This table gathers calculated values of mean nearest-neighbour distance, work function and density of states near the Fermi level for 7 films with (111) faces. The calculations used RPBE and were run in Quantum ESPRESSO.

| crystal | crystal structure | film | mean nearest-neighbour distance (Å) | work function (eV) | DOS within 0.2 eV of the Fermi level (states/eV per atom) |
|---|---|---|---|---|---|
| Zr(111) | – | 10 Å, Zr at the surface | 3.131 | 4.1 | 1.76 |
| Ag(111) | fcc | 7.2 Å | 2.972 | 4.2 | 0.31 |
| ZrHf(111) | – | 10 Å, Hf at the surface | 3.085 | 4.3 | 1.68 |
| Cu2Au(111) | – | 7 Å, Cu at the surface | 2.744 | 4.4 | 0.36 |
| Ag2Au(111) | – | 7 Å, Ag at the surface | 2.886 | 4.6 | 0.30 |
| Ni2Au(111) | – | 7 Å, Ni at the surface | 2.694 | 4.6 | 2.25 |
| Au(111) | – | 7 Å, Au at the surface | 2.886 | 5.2 | 0.33 |

The mean nearest-neighbour distance is largest for Zr(111) (3.131 Å) and smallest for Ni2Au(111) (2.694 Å). The work function and the mean nearest-neighbour distance broadly move in opposite directions: where the work function is larger, the mean nearest-neighbour distance is mostly smaller. The trend does not hold for Ag2Au(111) and Cu2Au(111). Although Ag2Au(111) has the larger work function (4.6 eV versus 4.4 eV), its mean nearest-neighbour distance of 2.886 Å is larger than the 2.744 Å of Cu2Au(111).